Computed density and mean nearest-neighbour distance across crystals that contain zirconium

We ran r2SCAN calculations in the unnamed plane-wave code for 10 crystals that contain zirconium, and the table shows the resulting density and mean nearest-neighbour distance. Unlike the other columns, the mean atomic mass is worked out from the formula alone.

```
crystal,structure,mean atomic mass (u),density (g/cm³),mean nearest-neighbour distance (Å)
ZrPt3,P6_3/mmc,169.1,17.2,2.8108
ZrHf3In6Au6,I-42m,156.1,13.1,3.0058
ZrIr6Si3Ge3,P-6m2,119.0,12.9,2.4876
BaSrZrHfO6,Pmmm,59.1,6.8,2.2476
ZrPdP2,P4/nmm,64.9,6.7,2.5940
Zr2TiN,P6_3/mmc,61.1,6.0,2.4753
Ba2SrZr3O9,Pmm2,52.0,5.9,2.2479
ZrTiSi2,P2_1/m,48.8,5.0,2.5404
SrZrAg2S4,Cmm2,65.4,4.9,2.5884
Zr4HfS10,Immm,57.6,4.7,2.6990
```

As a rule of thumb for this set, the higher the mean atomic mass, the higher the density, with some exceptions. One exception is SrZrAg2S4. Its mean atomic mass is higher than that of BaSrZrHfO6 (65.4 u against 59.1 u), yet its density is lower (4.9 g/cm³ against 6.8 g/cm³). The atoms in SrZrAg2S4 take up 22.168 Å³ each and those in BaSrZrHfO6 take up 14.418 Å³. That difference is what makes SrZrAg2S4 less dense, even with its heavier atoms. If you sort by density, ZrPt3 comes out on top with 17.2 g/cm³, while Zr4HfS10 sits at the bottom with 4.7 g/cm³.